**Longitudinal speed of sound, Debye temperature and shear modulus of crystals of space group Cmmm**

The table lists longitudinal speed of sound, Debye temperature and shear modulus for 13 crystals of space group Cmmm. All values were calculated with PET-OMat-S in UPET 0.3.1.

```
crystal   longitudinal speed of sound (km/s)  elastic Debye temperature (K)  shear modulus (GPa)
AlIn3Pd2                               3.581                         181.78                16.98
TaNb                                   4.068                         172.63                22.40
MgAl3                                  6.203                         425.42                27.42
VSnS4                                  5.585                         353.63                33.70
CoNiPd2                                4.921                         378.10                75.27
MnFeCo                                 5.736                         459.88                80.07
Al3Ni2Ru                               6.487                         498.86                80.29
Ta2NiO6                                5.977                         463.13                81.31
Al3CuRu2                               6.467                         514.14                97.52
MoTe2O9                                7.726                         627.26               100.96
Al3PtRu2                               5.911                         459.01               106.00
W2MoO9                                 7.527                         588.72               107.46
TaNb2Ru9                               5.840                         421.47               115.45
```

For the shear modulus, AlIn3Pd2 marks the low end of the table and TaNb2Ru9 the high end. As a tendency, a higher shear modulus goes with a higher Debye temperature. One exception involves TaNb2Ru9 and Al3Ni2Ru. Of the two, TaNb2Ru9 has the higher shear modulus, 115.45 GPa to 80.29 GPa. Its Debye temperature, at 421.47 K, is lower than the 498.86 K of Al3Ni2Ru.